We used SevenNet with SevenNet-0 to calculate the Poisson's ratio and maximum zone-centre phonon frequency without LO shift of 8 crystals of space group I4_1md, and the table summarizes what came out.

| crystal | Poisson's ratio | max. phonon at Γ, no LO shift (cm⁻¹) |
|---|---|---|
| NbAs | 0.354 | 216.9 |
| NbP | 0.330 | 307.9 |
| LaAuSi | 0.392 | 284.1 |
| CrMoB2 | 0.367 | 646.4 |
| RuWO4 | 0.384 | 674.4 |
| YTaO4 | 0.340 | 776.8 |
| NbN | 0.298 | 546.5 |
| Al2TeS2 | 0.203 | 429.8 |

LaAuSi stands out with the highest Poisson's ratio, 0.392, whereas the lowest value, 0.203, is found for Al2TeS2. Across this set, knowing the maximum zone-centre phonon frequency without LO shift of a crystal says little about its Poisson's ratio. Each step down the group increases the Poisson's ratio, as the series NbN 0.298, NbP 0.330, NbAs 0.354 shows.